Results for crystals of space group P4/mmm, basal-plane phonon-limited resistivity at 300 K, elastic constant C44, longitudinal speed of sound and Debye temperature

The table below lists the basal-plane phonon-limited resistivity at 300 K, elastic constant C44, longitudinal speed of sound and Debye temperature of 7 crystals of space group P4/mmm, all calculated with r2SCAN in the unnamed code.

```
crystal   basal-plane phonon-limited resistivity at 300 K (μΩ cm)  C44 (GPa)  longitudinal speed of sound (km/s)  elastic Debye temperature (K)
TiTaGe2                                                        48      33.73                               5.035                          339.9
ZrHfSiGe                                                       33      30.39                               4.949                          322.9
Ti2AlCu                                                        29     104.21                               6.415                          466.4
ZrTiC2                                                         26     172.92                               9.043                          799.2
ZrHfCN                                                         14     182.72                               7.205                          630.4
TiTaW2                                                         14      66.80                               4.569                          274.3
IrRu                                                            7     286.30                               6.228                          509.0
```

Crystals with a higher basal-plane phonon-limited resistivity at 300 K tend to have a lower elastic constant C44, though the trend is not strict. This does not hold for ZrTiC2 and TiTaW2: the basal-plane phonon-limited resistivity at 300 K of ZrTiC2 is higher (26 μΩ cm compared with 14 μΩ cm), but its elastic constant C44 is higher, 172.92 GPa against 66.80 GPa.